Here 11 films that contain iron appear with their maximum atomic spin moment and density of states near the Fermi level, each computed with LDA (VWN) using FLEUR. We take the crystal structures from an earlier relaxation with PBEsol.

```
crystal       crystal structure                    film  max. spin moment of an atom (μB)  DOS within 0.2 eV of the Fermi level (states/eV per atom)
FeB(001)                   Pnma                   9.9 Å                             1.863                                                        0.8
FeCoB(110)                 Fmmm                   7.1 Å                             2.543                                                        0.8
FeNi(001)                     –  8 Å, Fe at the surface                             2.793                                                        1.0
MnFeNi2(001)                  –  8 Å, Mn at the surface                             3.382                                                        1.1
FeCu(110)                P4/mmm                   3.5 Å                             2.632                                                        1.1
FePt(110)                P4/mmm                   5.7 Å                             3.108                                                        1.1
FeRu2Pb(110)            Heusler                  11.0 Å                             3.103                                                        1.1
FeCo(100)                  Cmmm                   6.9 Å                             2.857                                                        1.1
Fe7Ni2(111)                   –  7 Å, Ni at the surface                             2.548                                                        1.3
Fe3W(111)            Cu3Au type                   6.2 Å                             1.260                                                        1.3
Fe7Ru2(111)                   –  7 Å, Ru at the surface                             2.360                                                        1.5
```

The maximum atomic spin moment and the density of states near the Fermi level show no clear relation in this table. Fe3W(111) shows the smallest maximum atomic spin moment, 1.260 μB, and MnFeNi2(001) the largest, 3.382 μB.